Here are the calculated band gaps of 11 crystals that contain caesium. Method: SCAN, run in VASP 6.6.1. Geometries were taken from an earlier relaxation with PBEsol. The mean atomic mass is not a calculated result. It follows from the formula.

```
crystal,structure,band gap (eV),mean atomic mass (u)
Cs2NbSbO6,P4/mmm,0.0,57.6
Cs2CdSe2O6,R-3m,4.3,57.5
CsKCl2,Cmcm,5.2,60.7
CsRb3H4,Pm-3m,2.8,49.2
CsLaTe2,R-3m,1.9,131.8
CsK2Na,P4/mmm,0.0,58.5
CsBr,CsCl type,5.4,106.4
CsV2P2,I4/mmm,0.0,59.3
CsKCa2P2,Pmmm,0.0,52.4
CsW2P2,I4/mmm,0.0,112.5
CsPbBr3,cubic perovskite,1.8,116.0
```

Cs2NbSbO6 and Cs2CdSe2O6 have nearly the same mean atomic mass (57.6 u and 57.5 u). Their band gap differs clearly: 0.0 eV against 4.3 eV. The mean atomic mass and the band gap show no clear relation in this table. The 3 crystals that contain phosphorus have a mean band gap of 0.0 eV. For the others, the mean is 2.7 eV.